Calculations with PBE+D3(BJ) in VASP gave the defect formation energy, maximum gap near the Fermi level and maximum atomic spin moment of 6 point defects in crystals that contain tin, which are collected in this table.

| crystal | crystal structure | defect | defect formation energy (eV) | max. gap near the Fermi level (eV) | max. spin moment of an atom (μB) |
|---|---|---|---|---|---|
| ZrSn4S10 | P-3m1 | Sn interstitial, cell of 46 atoms | 0.63 | 0.376 | 0.001 |
| SnPb2I4Br2 | P3m1 | I vacancy (site 2 of 4), cell of 35 atoms | 2.70 | 1.325 | 0.110 |
| PtSnS4 | P2/m | Sn vacancy, cell of 23 atoms | 4.59 | 0.222 | 0.251 |
| SnS2 | CdI2 type | Sn vacancy, −2.4% biaxial strain in the (0001) plane, cell of 26 atoms | 4.46 | 0.288 | 0.298 |
| TiSnS4 | P-3m1 | S vacancy (next to 3 Ti), cell of 23 atoms | 2.57 | 0.430 | 0.489 |
| TiSn3Se4S4 | P3m1 | Se vacancy (site 3 of 4), cell of 47 atoms | 2.03 | 0.315 | 0.523 |

The largest maximum atomic spin moment in the table, 0.523 μB, was found for the Se vacancy in TiSn3Se4S4. The smallest, 0.001 μB, was found for the Sn interstitial in ZrSn4S10. Within this table, no clear connection was found between the maximum atomic spin moment of a crystal and its maximum gap near the Fermi level. The defects were neutral, and their energies were for atoms exchanged with the pure elements.